## Calculated elastic constant C33 and Young's modulus of crystals of space group P4/mmm

None of the numbers below were measured. The elastic constant C33 and Young's modulus of these 8 crystals of space group P4/mmm were calculated with r2SCAN in VASP.

| crystal | C33 (GPa) | Young's modulus (GPa) |
|---|---|---|
| HfCrC2 | 474.4 | 304.8 |
| NiIr | 364.0 | 366.3 |
| BaSrZr2O6 | 331.4 | 246.0 |
| Ba2TaAlO6 | 240.9 | 287.8 |
| CdCoO2 | 226.5 | 163.5 |
| HgPt | 199.2 | 97.2 |
| BaSbPO2 | 185.3 | 145.6 |
| GeSnSe2 | 149.7 | 92.6 |

Of all the crystals here, NiIr has the highest Young's modulus (366.3 GPa) and GeSnSe2 the lowest (92.6 GPa). The Young's modulus generally follows the elastic constant C33. Crystals with a higher elastic constant C33 mostly show a higher Young's modulus, even if not all of them do. Compare HfCrC2 with NiIr. HfCrC2 has a higher elastic constant C33, 474.4 GPa against 364.0 GPa, and still its Young's modulus, at 304.8 GPa, is lower than that of NiIr, at 366.3 GPa.